## Table of lattice parameter c and Young's modulus for crystals with the hcp structure

Below are the lattice parameter c and Young's modulus for 9 crystals with the hcp structure. I obtained every value from MEAM calculations run in LAMMPS.

| crystal | c (Å) | Young's modulus (GPa) |
|---|---|---|
| Pt | 4.563 | 207 |
| Ir | 4.452 | 555 |
| Mg | 5.197 | 48 |
| Zr | 5.125 | 103 |
| Co | 4.076 | 221 |
| Y | 5.762 | 59 |
| Li | 5.082 | 14 |
| Pd | 4.530 | 145 |
| Al | 4.795 | 85 |

Broadly, a crystal with a higher Young's modulus has a smaller lattice parameter c in these results. I note an exception in Y compared with Li: its Young's modulus is higher (59 GPa versus 14 GPa), while its lattice parameter c is larger (5.762 Å versus 5.082 Å).